Comparison of change in volume per atom and substitution energy across point defects in crystals that contain rubidium

Below are the change in volume per atom and substitution energy of 14 point defects in crystals that contain rubidium. Every value was computed with PBE using VASP 6.6.1.

\begin{tabular}{lrrrr}
\hline
crystal & crystal structure & defect & change in volume (\%) & substitution energy (eV) \\
\hline
CsRb3ICl3 & Pm-3m & Se-doped, cell of 32 atoms & -1.36 & 2.4 \\
RbCu4S3 & P4/mmm & K-doped, cell of 32 atoms & -0.86 & 0.0 \\
RbZn4As3 & P4/mmm & Ca-doped, cell of 32 atoms & -0.68 & 0.2 \\
Rb3BrCl2 & P-6m2 & S-doped, cell of 24 atoms & -0.62 & 3.1 \\
RbCuTe & P4/nmm & Co-doped, +1\% biaxial strain in the (001) plane, cell of 24 atoms & -0.06 & 1.3 \\
Rb2TiCl6 & Fm-3m & W-doped, cell of 36 atoms & 0.16 & 3.9 \\
Rb2Sc2Bi2S & I4/mmm & Sn-doped, cell of 35 atoms & 0.34 & 0.6 \\
Rb4Au7Sn2 & R-3m & Cs-doped, cell of 26 atoms & 0.48 & 0.0 \\
Rb & bcc & Cs-doped, cell of 32 atoms & 0.65 & 0.0 \\
RbLaAl2As2 & Pm & Pb-doped, cell of 24 atoms & 1.08 & 1.5 \\
RbKH2 & R-3m & Ba-doped, cell of 28 atoms & 1.21 & 0.3 \\
CsRbCl2O6 & R3m & Se-doped, cell of 30 atoms & 1.26 & -1.5 \\
RbHfCuN2 & P-4m2 & Ag-doped, cell of 30 atoms & 1.77 & 1.4 \\
RbAlF4 & P4/mbm & Zn-doped, cell of 24 atoms & 2.28 & 7.7 \\
\hline
\end{tabular}

There is no clear trend linking the change in volume per atom to the substitution energy in this set. The substitution energy ranges from -1.5 eV for Se-doped CsRbCl2O6 up to 7.7 eV for Zn-doped RbAlF4. The defects carry no charge, and atoms are exchanged with the pure elements when computing their energies.